For each of 9 point defects in crystals that contain aluminium, the following table gives the gap between filled and empty levels and maximum atomic spin moment as calculated with r2SCAN+D4 in VASP 6.6.1. Prior to computing the properties, each structure was relaxed with PBEsol.

```
crystal     crystal structure                                                                       defect  gap between filled and empty levels (eV)  max. spin moment of an atom (μB)
Al3NO3                   R-3m                                                  N vacancy, cell of 55 atoms                                       0.9                             0.183
AlGaP2Se8                  C2                                                                     12.5% Cl                                       0.4                             0.165
AlBiO3                    R3c                                                 Al vacancy, cell of 39 atoms                                       0.0                             0.065
Al3As2P                  P3m1                                   As vacancy (site 1 of 2), cell of 53 atoms                                       0.0                             0.067
Al5GaN6                  P3m1                                                 Ga vacancy, cell of 47 atoms                                       0.3                             0.530
AlSb              zinc blende                                                 Sb vacancy, cell of 31 atoms                                       0.0                             0.052
AlIn5P6                 P-4m2                             In-on-P antisite (site 3 of 3), cell of 24 atoms                                       0.0                             0.000
Al3GaBiSb3               Pmm2                                          Sb-on-Ga antisite, cell of 32 atoms                                       0.1                             0.000
LiAlO2                   R-3m  F interstitial, −0.75% biaxial strain in the (0001) plane, cell of 29 atoms                                       2.1                             0.460
```

On average, crystals that contain oxygen (3 of them) show a gap between filled and empty levels of 1.0 eV, and the others one of 0.1 eV. Moving to entries with a larger maximum atomic spin moment, one usually finds that the gap between filled and empty levels is larger as well. This does not hold for the Al vacancy in AlBiO3 compared with the Sb-on-Ga antisite in Al3GaBiSb3. With a larger maximum atomic spin moment, 0.065 μB versus 0.000 μB, the Al vacancy in AlBiO3 nonetheless has a smaller gap between filled and empty levels, 0.0 eV versus 0.1 eV.